Table of Fermi velocity, basal-plane Drude plasma energy and product of resistivity and mean free path for crystals of the WC type

The table lists the Fermi velocity, basal-plane Drude plasma energy and product of resistivity and mean free path of 6 crystals of the WC type, calculated with LDA (VWN) in FLEUR. All crystal structures had first been relaxed with PBEsol, and the calculations start from these.

```
crystal  mean Fermi velocity (×10⁵ m/s)  basal-plane Drude plasma energy (eV)  resistivity × mean free path (×10⁻¹⁶ Ω m²)
CuIr                              3.026                                 6.749                                         6.4
CuPt                              7.314                                 7.682                                         8.0
MoP                               6.291                                 5.275                                        10.9
MoSb                              5.215                                 4.276                                        14.3
MoC                               5.664                                 4.466                                        16.0
WC                                5.331                                 3.431                                        24.0
```

As a tendency, a larger product of resistivity and mean free path goes with a lower basal-plane Drude plasma energy. A few crystals may depart from it. The trend does not hold for CuPt and CuIr. Although CuPt has the larger product of resistivity and mean free path, 8.0 ×10⁻¹⁶ Ω m² compared with 6.4 ×10⁻¹⁶ Ω m², its basal-plane Drude plasma energy of 7.682 eV is higher than that of CuIr, 6.749 eV. Of the crystals in the table, CuPt has the highest basal-plane Drude plasma energy (7.682 eV) and WC has the lowest basal-plane Drude plasma energy (3.431 eV).